The values of formation energy, density and volume per atom shown here for 9 crystals that contain zinc come from MACE-MPA-0 calculations carried out in MACE 0.3.16. Unlike the other columns, the mean atomic mass comes straight from the formula rather than from the calculations.

| crystal | mean atomic mass (u) | formation energy (eV/atom) | density (g/cm³) | volume per atom (Å³) |
|---|---|---|---|---|
| Zn2SiO4 (Pbam) | 31.83 | -1.996 | 5.545 | 9.533 |
| Mg2ZnO3 (Immm) | 27.00 | -2.372 | 4.571 | 9.808 |
| Sc3ZnGaCdO8 (R3m) | 36.46 | -2.703 | 4.859 | 12.458 |
| ZnGaCuIr (I-4m2) | 97.72 | -0.234 | 11.832 | 13.713 |
| ZnGa2S4 (I-42m) | 47.58 | -0.735 | 3.649 | 21.653 |
| ZnAu2GeS4 (I-42m) | 82.52 | -0.224 | 6.287 | 21.798 |
| ZnPb2TeSe2 (Immm) | 127.55 | -0.391 | 7.601 | 27.865 |
| Zn2Cd2Te2SeS (Pmm2) | 90.23 | -0.554 | 5.201 | 28.806 |
| ZnSn2S3 (P3m1) | 66.50 | -0.434 | 3.643 | 30.314 |

The volume per atom and the mean atomic mass go roughly together in this table, in that a larger volume per atom usually comes with a higher mean atomic mass. One exception is ZnSn2S3 against ZnGaCuIr: ZnSn2S3 has the larger volume per atom (30.314 Å³ against 13.713 Å³), yet its mean atomic mass is lower, at 66.50 u compared with 97.72 u.

Of the crystals in the table, 3 contain oxygen. Their mean volume per atom is 10.600 Å³, while that of the others is 24.025 Å³. ZnSn2S3 has the largest volume per atom in the table, at 30.314 Å³, while Zn2SiO4 has the smallest volume per atom, at 9.533 Å³.